**Crystals that contain arsenic: bulk modulus, maximum zone-centre phonon frequency without LO shift and Young's modulus**

The table below gives the bulk modulus, maximum zone-centre phonon frequency without LO shift and Young's modulus of 7 crystals that contain arsenic, calculated with PET-OMAD-S in UPET 0.3.1. Unlike the other columns, the mean atomic mass needs no calculation, since the formula alone fixes it.

```
crystal	structure	bulk modulus (GPa)	max. phonon at Γ, no LO shift (cm⁻¹)	mean atomic mass (u)	Young's modulus (GPa)
Ga2AsN	P-4m2	103.93	470.9	57.09	154.62
Al2In4Sb3As3	Pmm2	49.98	325.3	91.94	61.04
Mo2SbAs	P-6m2	166.59	283.8	97.15	219.28
GaB5As3N3	Cm	163.09	905.8	32.55	256.83
CaAuAs	half-Heusler	67.56	209.5	103.99	43.88
Al4AsP3	R3m	78.96	449.6	34.47	104.28
Cd2AsH	P4/mmm	70.78	590.8	75.19	64.60
```

As a rule, the crystals with a higher Young's modulus also have a higher bulk modulus, though the rule is not strict. The tendency does not hold everywhere. Take Al2In4Sb3As3 and CaAuAs: Al2In4Sb3As3 has the higher Young's modulus, 61.04 GPa against 43.88 GPa, but its bulk modulus of 49.98 GPa is lower than the 67.56 GPa of CaAuAs. The highest bulk modulus in the table belongs to Mo2SbAs, at 166.59 GPa, and the lowest to Al2In4Sb3As3, at 49.98 GPa.